## Crystals of space group R3m: minimum direct gap, density and mean nearest-neighbour distance

This log entry collects the minimum direct gap, density and mean nearest-neighbour distance of 15 crystals of space group R3m, calculated at the SCAN level in VASP.

| crystal | minimum direct gap (eV) | density (g/cm³) | mean nearest-neighbour distance (Å) |
|---|---|---|---|
| NaCNO | 5.1 | 2.0 | 1.496 |
| NaPCO | 3.4 | 1.7 | 1.638 |
| AlBN2 | 4.6 | 3.3 | 1.640 |
| YAlO3 | 4.7 | 4.6 | 1.925 |
| AlInO3 | 3.1 | 5.8 | 1.932 |
| ScGaO3 | 2.6 | 4.7 | 2.020 |
| NaNbO3 | 3.6 | 4.3 | 2.022 |
| GaInO3 | 1.3 | 6.4 | 2.033 |
| AlBP2 | 1.9 | 2.6 | 2.078 |
| AlBAs2 | 0.9 | 4.3 | 2.180 |
| MgZnSeS | 2.5 | 3.7 | 2.386 |
| Bi3AsSe3 | 1.4 | 6.8 | 2.511 |
| Zn2Cd2Te3Se | 0.9 | 5.7 | 2.617 |
| Tl3AsSe3 | 1.0 | 7.3 | 2.717 |
| Ca2TeSe | 3.0 | 3.0 | 2.895 |

Each step down the group reduces the minimum direct gap, as the series AlBN2 4.6 eV, AlBP2 1.9 eV, AlBAs2 0.9 eV shows. Sorting by minimum direct gap roughly reverses the order by mean nearest-neighbour distance, with a larger minimum direct gap usually meaning a smaller mean nearest-neighbour distance. An exception is Ca2TeSe against GaInO3. Its minimum direct gap is larger (3.0 eV against 1.3 eV), yet its mean nearest-neighbour distance is larger (2.895 Å against 2.033 Å). The 3 crystals that contain arsenic have a mean minimum direct gap of 1.1 eV, against 3.1 eV for the rest.

Calculations of this type leave open whether all these crystals can be made, and a number of them exist only on paper.